# Crystals that contain cadmium: Fermi velocity, mean nearest-neighbour distance, band gap and density of states near the Fermi level

Here we have 6 crystals that contain cadmium, and for each one the table lists the Fermi velocity, mean nearest-neighbour distance, band gap and density of states near the Fermi level, which we calculated with r2SCAN in the unnamed plane-wave code.

```
crystal     structure  mean Fermi velocity (×10⁵ m/s)  mean nearest-neighbour distance (Å)  band gap (eV)  DOS within 0.2 eV of the Fermi level (states/eV per atom)
CdAs        NiAs type                            7.68                               2.8388           0.00                                                       0.56
Cd2Pt    antifluorite                           11.20                               2.7628           0.00                                                       0.29
Ti2CdSi          Pmmm                            2.58                               2.7456           0.00                                                       0.79
InCd          WC type                           13.93                               3.2157           0.00                                                       0.41
InCd3      Cu3Au type                           14.24                               3.1810           0.00                                                       0.31
HfCd3          I4/mmm                            4.87                               3.0782           0.00                                                       0.64
```

Now compare mean nearest-neighbour distance with Fermi velocity: crystals with a larger mean nearest-neighbour distance mostly have a higher Fermi velocity too. If you compare HfCd3 with Cd2Pt, it goes against the trend. HfCd3 has the larger mean nearest-neighbour distance (3.0782 Å against 2.7628 Å), and still its Fermi velocity (4.87 ×10⁵ m/s) is lower than that of Cd2Pt (11.20 ×10⁵ m/s). For mean nearest-neighbour distance, the two ends are InCd at 3.2157 Å and Ti2CdSi at 2.7456 Å. Compare Cd2Pt and Ti2CdSi. Their mean nearest-neighbour distance is nearly the same, 2.7628 Å and 2.7456 Å, but their Fermi velocity differs clearly, 11.20 ×10⁵ m/s against 2.58 ×10⁵ m/s.